## Mean nearest-neighbour distance and density of crystals that contain phosphorus

For 12 crystals that contain phosphorus, we calculated the mean nearest-neighbour distance and density with PBE+D3(BJ) in VASP, and the results are collected in the table below.

```
crystal	structure	mean nearest-neighbour distance (Å)	density (g/cm³)
BiPTe2	P3m1	2.8850	7.4
LiInPI	R3m	2.6940	4.8
NbPI	P3m1	2.6061	6.4
Cd2AsPTe6	Cm	2.5905	6.0
ZrMoPCl	Pmm2	2.5231	6.2
ScAl2AsP2	P-6m2	2.4318	2.7
AsP	R3m	2.4262	4.8
IrP4	Immm	2.3387	7.1
SiP	Cmc2_1	2.2633	2.5
Si3P4	I-43d	2.2578	2.8
B2PN	Cmm2	1.5591	2.2
AlB5P2N4	Amm2	1.5571	2.3
```

Of all entries, BiPTe2 has the largest mean nearest-neighbour distance (2.8850 Å) and AlB5P2N4 the smallest (1.5571 Å). With few exceptions, the density is higher where the mean nearest-neighbour distance is larger. For LiInPI and IrP4, the trend does not hold: the mean nearest-neighbour distance is 2.6940 Å for LiInPI and 2.3387 Å for IrP4, whereas the density is 4.8 g/cm³ and 7.1 g/cm³, respectively, so the density of LiInPI is lower. The mean nearest-neighbour distance hardly distinguishes ScAl2AsP2 (2.4318 Å) from AsP (2.4262 Å), but the density does, at 2.7 g/cm³ and 4.8 g/cm³. Whether each of these crystals can actually be made is not established by such calculations. Some are known only on paper.